## Crystals of four elements compared by band gaps

Using VASP 6.6.1 with r2SCAN+rVV10, we calculated the band gaps of 12 crystals of four elements. Here are the numbers. For the structures, we relied on a prior relaxation with PBE. The mean atomic mass in the table comes straight from the formula, not from the calculations.

| crystal | structure | mean atomic mass (u) | band gap (eV) |
|---|---|---|---|
| Cu3Ag3Au2Sn4 | P2/m | 115.25 | 0.000 |
| CdNi2Au2Ge | P-6m2 | 116.06 | 0.000 |
| InAu2SnSb2 | R3m | 145.16 | 0.000 |
| Al5CoNi3Ru | Amm2 | 47.10 | 0.000 |
| SrTiBePb2 | P4/nmm | 111.78 | 0.000 |
| ZnCd2Te2Se | P3m1 | 104.06 | 0.824 |
| Y6ScInN8 | C2/m | 50.33 | 0.922 |
| AlGa4InN6 | P3m1 | 42.06 | 1.086 |
| SrHfCO | R3m | 73.53 | 1.212 |
| SiGeSn2O8 | P1 | 38.84 | 3.086 |
| Ba2TiSi2O8 | P4bm | 38.98 | 4.276 |
| ZrHfSi2O8 | I-4m2 | 37.82 | 5.243 |

The mean band gap is 4.202 eV for the group of 3 crystals that contain silicon, against 0.449 eV outside that group. The mean atomic mass and the band gap mostly move in opposite directions here. A crystal with a higher mean atomic mass usually has a smaller band gap. One exception is ZnCd2Te2Se compared with Al5CoNi3Ru: ZnCd2Te2Se has the higher mean atomic mass of the two (104.06 u against 47.10 u), yet its band gap is larger (0.824 eV against 0.000 eV).